### Point defects in crystals that contain silicon and their calculated change in volume per atom and distance to the site's neighbours

The table summarizes the change in volume per atom and distance to the site's neighbours computed for 11 point defects in crystals that contain silicon, using the r2SCAN method as implemented in the unnamed plane-wave code.

| crystal | crystal structure | defect | change in volume (%) | mean distance to neighbours (Å) |
|---|---|---|---|---|
| Nb6AlSiC4 | P-6m2 | Cl-doped, cell of 48 atoms | 2.281 | 2.5067 |
| Si3Sn | P-4m2 | 25% In | -0.087 | 2.5589 |
| Si4Ge3 | R3m | 12.5% P | -1.051 | 2.3276 |
| SiO2 | rutile | 25% Se | 12.035 | 1.9753 |
| Si13C3 | Pm | 7.69% Sb | 6.559 | 2.5148 |
| MoSi5C6 | Cm | B-doped, cell of 36 atoms | 0.726 | 2.0572 |
| Ba3SiO5 | I4/mcm | Ti-doped, cell of 36 atoms | 1.540 | 1.8037 |
| Si2Ge3Sn | P3m1 | Mg-doped, cell of 48 atoms | -0.745 | 2.5379 |
| Si4GeC5 | R3m | Sb-doped, cell of 40 atoms | 2.314 | 2.0702 |
| PtSi | Pnma | 12.5% Pb | 6.010 | 2.8272 |
| Si7Ge | Pmm2 | P-doped, cell of 32 atoms | -1.166 | 2.3401 |

A clear connection between distance to the site's neighbours and change in volume per atom cannot be established from these data. A mean change in volume per atom of -0.162 % is found for the 4 crystals that contain germanium, and of 4.152 % for the others. Si13C3 with 7.69% Sb and Mg-doped Si2Ge3Sn have nearly the same distance to the site's neighbours (2.5148 Å and 2.5379 Å) but clearly different changes in volume per atom (6.559 % and -0.745 %).